## Computed values for point defects in crystals that contain aluminium: substitution energy, distance to the site's neighbours and change in volume per atom

We look at 18 point defects in crystals that contain aluminium in this table. The columns hold the substitution energy, distance to the site's neighbours and change in volume per atom. Every value was calculated with VASP using PBE.

| crystal | crystal structure | defect | substitution energy (eV) | mean distance to neighbours (Å) | change in volume (%) |
|---|---|---|---|---|---|
| TiTaAl6 | P4/mmm | Sc-doped, +1% biaxial strain in the (001) plane, cell of 32 atoms | 0.224 | 2.8835 | 0.708 |
| Al2GaN3 | P6_3mc | Sn-doped, cell of 48 atoms | 3.486 | 2.1185 | 2.037 |
| Al2O3 | R-3c | W-doped, cell of 40 atoms | 6.772 | 2.0911 | 2.845 |
| Al3GaSb2As2 | Fmm2 | Ge-doped, cell of 32 atoms | 1.007 | 2.6518 | 0.695 |
| Al2Ga2P3N | C2 | Ge-doped, cell of 32 atoms | 2.598 | 2.4058 | 4.842 |
| CdAl2O4 | spinel | Tl-doped, cell of 28 atoms | 2.256 | 2.2067 | 1.960 |
| NbAlFe2 | Heusler | Ta-doped, cell of 32 atoms | -0.212 | 2.5581 | -0.007 |
| ZnAl6 | R-3m | Ga-doped, cell of 28 atoms | 0.122 | 2.8521 | 0.344 |
| Mg2Al3GaO8 | C2/m | In-doped, cell of 28 atoms | 5.847 | 2.1735 | 5.045 |
| ZnAl4Pd | I222 | In-doped, −1.2% biaxial strain in the (100) plane, cell of 24 atoms | 1.425 | 2.7506 | 1.670 |
| AlGa5Sb6 | Cm | Si-doped, cell of 24 atoms | 1.034 | 2.6721 | 0.442 |
| Al10WMo | P312 | In-doped, cell of 36 atoms | 1.285 | 2.8599 | 1.405 |
| AlNiAg | I4mm | Zn-doped, cell of 27 atoms | 0.640 | 2.6362 | 1.346 |
| AlCuSn2O6 | R3 | Cd-doped, cell of 40 atoms | 4.299 | 2.2769 | 3.422 |
| AlGaIn2O6 | P-6m2 | Hg-doped, cell of 40 atoms | 8.132 | 2.1760 | 3.377 |
| AlAgSe2 | I-42d | Zn-doped, cell of 32 atoms | 1.437 | 2.4685 | 0.022 |
| TiTaAl4 | Imma | Sn-doped, cell of 24 atoms | 1.215 | 2.8828 | 2.082 |
| Al4CuIr | I422 | Ni-doped, cell of 24 atoms | 0.709 | 2.5249 | -1.571 |

The substitution energy and the change in volume per atom tend to rise together in this table. A crystal with a higher substitution energy will most often have a larger change in volume per atom. A few may break the pattern. The trend does not hold for every pair. Compare Zn-doped AlAgSe2 with Zn-doped AlNiAg. The substitution energy of Zn-doped AlAgSe2 is 1.437 eV, that of Zn-doped AlNiAg is 0.640 eV. But the change in volume per atom of Zn-doped AlAgSe2 is smaller, at 0.022 % against 1.346 %.

W-doped Al2O3 and Ge-doped Al2Ga2P3N likewise go against the tendency. With 6.772 eV, W-doped Al2O3 has a higher substitution energy than Ge-doped Al2Ga2P3N, which has 2.598 eV. But the change in volume per atom of W-doped Al2O3 is smaller: 2.845 %, compared with 4.842 % for Ge-doped Al2Ga2P3N. Which crystal has the highest substitution energy? It is Hg-doped AlGaIn2O6, at 8.132 eV. The lowest belongs to Ta-doped NbAlFe2, at -0.212 eV. We treat neutral defects only. Their energies assume the atoms come from, or go to, the pure elements.